Films with (110) faces: density of states near the Fermi level and work function

Data: density of states near the Fermi level and work function of 12 films with (110) faces, each value calculated in SIESTA 5.4.2 with PBE. The crystal structures had been relaxed with PBEsol beforehand.

```
crystal	crystal structure	film	DOS within 0.2 eV of the Fermi level (states/eV per atom)	work function (eV)
Hf(110)	fcc	9.4 Å	1.24	2.811
Ta2Nb3CN4(110)	I4/mmm	6.6 Å	0.59	2.825
MgTi(110)	CsCl type	11.8 Å	1.48	3.456
ScAlAg2(110)	Heusler	9.2 Å	0.55	3.628
TiAlCoNi(110)	P4mm	6.2 Å	0.70	4.074
MnNi2Sn(110)	Heusler	8.4 Å	0.62	4.165
Ti2ZnSi(110)	Pmmm	4.5 Å	1.15	4.205
Rh(110)	fcc	5.3 Å	2.31	4.433
ZnIrRuSn(110)	P4mm	8.8 Å	0.80	4.520
Al2CoRu(110)	P4/mmm	6.2 Å	1.07	4.626
CoSi2(110)	fluorite	7.5 Å	0.64	4.791
CoPt(110)	P4/mmm	7.5 Å	1.47	4.912
```

Between the density of states near the Fermi level and the work function there is no clear relation in this data.